## The change in volume per atom, gap between filled and empty levels and distance to the site's neighbours of point defects in crystals that contain lanthanum

For 8 point defects in crystals that contain lanthanum, the change in volume per atom, gap between filled and empty levels and distance to the site's neighbours come from calculations with r2SCAN in VASP. The table collects them.

```
crystal    crystal structure                      defect  change in volume (%)  gap between filled and empty levels (eV)  mean distance to neighbours (Å)
La2TaNbO8                 P2   Y-doped, cell of 24 atoms                 −2.74                                     3.978                            2.421
LaTiNO2           I2_12_12_1   Y-doped, cell of 30 atoms                 −0.89                                     1.821                            2.369
LaCrO3                  R-3c  Co-doped, cell of 40 atoms                 −0.05                                     0.294                            2.000
LaScAl2O6               Imm2  Sn-doped, cell of 40 atoms                  3.21                                     0.033                            2.025
KLaTi2O6              P4/mmm                     16.7% N                  1.89                                     0.000                            2.037
LaTeCl                  Pnma                    12.5% Br                 −0.84                                     0.000                            3.589
La2O3                  P-3m1  Ge-doped, cell of 30 atoms                  5.00                                     0.000                            2.976
KLaO2                   R-3m  Ba-doped, cell of 28 atoms                  1.62                                     0.000                            2.645
```

In general, a larger change in volume per atom goes with a smaller gap between filled and empty levels. Sn-doped LaScAl2O6 and LaTeCl with 12.5% Br go against this. Sn-doped LaScAl2O6 has a larger change in volume per atom (3.21 % against −0.84 %), yet its gap between filled and empty levels is larger (0.033 eV against 0.000 eV).